For 13 crystals of space group P4_2/mnm, band gap on the k-point mesh and maximum atomic spin moment were calculated with r2SCAN using VASP and are tabulated below. The crystal structures had been relaxed with PBE+U before these calculations. Zero stands for any gap under 0.1 eV. The mean atomic mass column comes from the formula alone.

| crystal | mean atomic mass (u) | gap on the k-point mesh (eV) | max. spin moment of an atom (μB) |
|---|---|---|---|
| CrAu2F6 | 62.2 | 0.00 | 2.9 |
| Na2LiCrO3 | 21.8 | 0.60 | 2.8 |
| Rb2Zn2Co4O7 | 43.3 | 0.92 | 2.6 |
| MnCu3O3 | 41.9 | 0.00 | 3.6 |
| LiMnAg2O3 | 46.5 | 0.45 | 3.6 |
| Na2Zn4Ni2O7 | 35.8 | 0.58 | 1.6 |
| Cr2RuO6 | 33.5 | 0.00 | 2.5 |
| Cr2IrO6 | 43.6 | 0.00 | 2.5 |
| Zn2FeF6 | 33.4 | 0.53 | 3.7 |
| LiCrAg2O3 | 46.1 | 0.16 | 2.9 |
| TiCr2O6 | 27.5 | 0.00 | 2.3 |
| Cs6Co2O5 | 76.6 | 1.31 | 2.5 |
| CoAg3O3 | 61.5 | 0.00 | 1.8 |

Here the band gap on the k-point mesh says little about the maximum atomic spin moment. The 3 crystals that contain cobalt have a mean band gap on the k-point mesh of 0.74 eV, the others one of 0.23 eV.